What follows is a table of 7 crystals of three elements. For each, the shear modulus, elastic constant C44, bulk modulus and elastic constant C11 come from calculations with BLYP, carried out in VASP.

| crystal | structure | shear modulus (GPa) | C44 (GPa) | bulk modulus (GPa) | C11 (GPa) |
|---|---|---|---|---|---|
| LiZnAs | half-Heusler | 35 | 36.48 | 46.3 | 90 |
| LiZnP | half-Heusler | 44 | 45.76 | 54.7 | 111 |
| V2FeW | Heusler | 93 | 73.89 | 214.9 | 387 |
| BaTaO3 | cubic perovskite | 87 | 75.21 | 166.0 | 312 |
| BaZrO3 | cubic perovskite | 87 | 82.12 | 141.3 | 269 |
| TiNbAl2 | P4/mmm | 56 | 90.06 | 116.9 | 223 |
| BaTiO3 | cubic perovskite | 99 | 114.01 | 153.1 | 260 |

Crystals with a higher elastic constant C44 tend to have a higher shear modulus as well. Compare TiNbAl2 and V2FeW: the elastic constant C44 is higher for TiNbAl2 (90.06 GPa, against 73.89 GPa), while the shear modulus is lower (56 GPa, against 93 GPa). The 3 crystals that contain oxygen have a mean elastic constant C44 of 90.45 GPa, while the rest average 61.55 GPa.